Take 11 crystals that contain hafnium. Their minimum direct gaps were worked out with revTPSS in VASP, and that is what the table shows. Before any of this, the structures had been relaxed with a different method, PBE. The mean atomic mass isn't a result of the calculations. It follows directly from the formula.

```
crystal     structure  mean atomic mass (u)  minimum direct gap (eV)
HfO2         P4_2/nmc                 70.16                      4.8
HfO2           P2_1/c                 70.16                      4.1
BaSrHf2O6      P4/mmm                 67.79                      4.0
BaSrZrHfO6        I-4                 59.07                      3.7
Ba3Zr2HfO9      P-3m1                 61.13                      3.6
ZrHf2TiO8       P-42m                 52.01                      3.5
HfSnO4         P2_1/m                 60.20                      2.8
La2HfPbO6         R-3                 75.95                      2.8
HfTiPb2O6      P4/mmm                 73.68                      2.3
Rb2Hf2O5       P4/mmm                 67.55                      2.1
HfMoO5           I4mm                 50.63                      1.0
```

HfO2 (P4_2/nmc) comes out with the largest minimum direct gap in the table, 4.8 eV, while HfMoO5 has the smallest, 1.0 eV. As far as this table goes, the mean atomic mass and the minimum direct gap have no clear connection. For BaSrHf2O6 and Rb2Hf2O5 the mean atomic mass barely differs (67.79 u, 67.55 u), whereas the minimum direct gap clearly does (4.0 eV, 2.1 eV). Whether all of these crystals can be made is not something this kind of calculation shows, and some of them exist only on paper.